# Calculated values of density and volume per atom across crystals of space group Cm that contain germanium

For 9 crystals of space group Cm that contain germanium, we report the density and volume per atom as obtained from calculations with r2SCAN, run in the unnamed code. Unlike the other columns, the mean atomic mass is not calculated in these runs. It is derived from the formula alone.

<table>
<tr><th>crystal</th><th>density (g/cm³)</th><th>volume per atom (Å³)</th><th>mean atomic mass (u)</th></tr>
<tr><td>SiGe3Sn2</td><td>5.1</td><td>26.04</td><td>81</td></tr>
<tr><td>Si2Ge2SnC</td><td>4.8</td><td>19.20</td><td>55</td></tr>
<tr><td>Si6GeSnC4</td><td>4.1</td><td>13.69</td><td>34</td></tr>
<tr><td>SiGe8Sn</td><td>5.1</td><td>23.60</td><td>73</td></tr>
<tr><td>Si2Ge3C7</td><td>4.3</td><td>11.58</td><td>30</td></tr>
<tr><td>VW2Si4Ge2</td><td>9.1</td><td>13.72</td><td>75</td></tr>
<tr><td>TaSiGe</td><td>10.2</td><td>15.29</td><td>94</td></tr>
<tr><td>Ge7Sn</td><td>5.4</td><td>24.30</td><td>78</td></tr>
<tr><td>Si5GePb2</td><td>5.3</td><td>24.68</td><td>78</td></tr>
</table>

Across the table, crystals with a higher mean atomic mass tend to have a larger volume per atom as well, although the trend is not strict. Set against Ge7Sn, TaSiGe breaks the pattern: with 94 u its mean atomic mass is higher than the 78 u of Ge7Sn, but with 15.29 Å³ its volume per atom is smaller than the 24.30 Å³ of Ge7Sn. For the 3 crystals that contain carbon, the mean volume per atom comes to 14.82 Å³, against 21.27 Å³ for the other entries. Among the crystals listed, the largest volume per atom belongs to SiGe3Sn2 (26.04 Å³) and the smallest volume per atom to Si2Ge3C7 (11.58 Å³).